Films that contain tellurium: electron affinity and band gap

Set out below are the electron affinity and band gap of 20 films that contain tellurium. Every value was calculated with VASP, using PBEsol.

```
crystal             crystal structure                    film  electron affinity (eV)  band gap (eV)
GeBi2Te2Se2(10-11)               R-3m                   3.6 Å                     4.2          0.297
GaIn3Te4(100)                   I-42m                   4.1 Å                     4.4          0.466
LiSbTe2(100)                  P-42_1m                  14.6 Å                     4.4          0.502
Pb2TeS(010)                         –   8 Å, S at the surface                     4.3          0.541
In4Te3O3(010)                      Cm                   6.3 Å                     4.9          0.616
ScGe2SbTe5(010)                    Cm                  11.9 Å                     3.9          0.803
ZrInAgTe3(010)                 P2_1/m                   4.1 Å                     4.4          0.979
Pb4Te3S(100)                     C2/m                  14.5 Å                     4.2          0.981
MgHg2Te2S(11-20)                 P3m1                   6.7 Å                     4.3          1.087
HgZnTe2(11-20)                    R3m                   8.9 Å                     4.0          1.087
LiInTe2(11-20)                   P3m1                   6.8 Å                     4.2          1.252
CdHgTeS(11-20)                   P3m1                   6.6 Å                     4.2          1.353
ZnCd4Te5(11-20)                   R3m                   6.8 Å                     3.7          1.551
Zn2TeSe(110)                        –  8 Å, Te at the surface                     3.4          1.654
Zn4HgTe5(11-20)                   R3m                   4.4 Å                     3.3          1.965
MgZnTe2(11-20)                   P3m1                  11.0 Å                     3.5          2.075
Mg2TeS(11-20)                    P3m1                  10.7 Å                     3.3          2.361
MgCdTe2(110)                    I-42d                   4.6 Å                     3.3          2.389
TeO2(001)                           –  9 Å, Te at the surface                     2.9          2.393
Mg4TeS3(11-20)                   P3m1                   8.3 Å                     3.3          2.489
```

- No crystal in the table exceeds Mg4TeS3(11-20) in band gap (2.489 eV), and none falls below GeBi2Te2Se2(10-11) (0.297 eV).
- There is a general tendency for the band gap to be smaller in those crystals whose electron affinity is larger.
- The tendency does not hold for ZrInAgTe3(010) and GeBi2Te2Se2(10-11). Although the electron affinity of ZrInAgTe3(010) is larger (4.4 eV as against 4.2 eV), its band gap of 0.979 eV is larger than the 0.297 eV of GeBi2Te2Se2(10-11).
- The 5 crystals that contain magnesium have a mean band gap of 2.080 eV, the remainder one of 1.096 eV.